## Calculated band gap and Young's modulus for crystals that contain silver

The table lists the band gap and Young's modulus of 10 crystals that contain silver, all calculated with PBE+D3(BJ) in SIESTA 5.4.2.

```
crystal,structure,band gap (eV),Young's modulus (GPa)
KAgGeF6,F-43m,2.1,28
Mg3Ag2Se4,P-43m,1.0,12
Mg3Ag2Te4,P-43m,1.1,24
Al2CuAgSe4,I-4,1.2,46
K4AgAuP2,C2/m,1.1,39
InAgO2,R-3m,0.2,67
LiAgCl2,R-3m,2.7,37
KAgSiF6,F-43m,3.4,38
Mg3Ag2S4,P-43m,1.3,33
KAgSnF6,F-43m,1.5,19
```

The highest Young's modulus belongs to InAgO2, at 67 GPa, and the lowest Young's modulus to Mg3Ag2Se4, at 12 GPa. Plot Young's modulus against band gap for this set and you get a scatter without an obvious trend. Here only one element changes, down a group, but the Young's modulus neither rises nor falls all the way: Mg3Ag2S4 33 GPa, Mg3Ag2Se4 12 GPa, Mg3Ag2Te4 24 GPa. The mean Young's modulus is 23 GPa for the 3 crystals that contain magnesium and 39 GPa for all the others.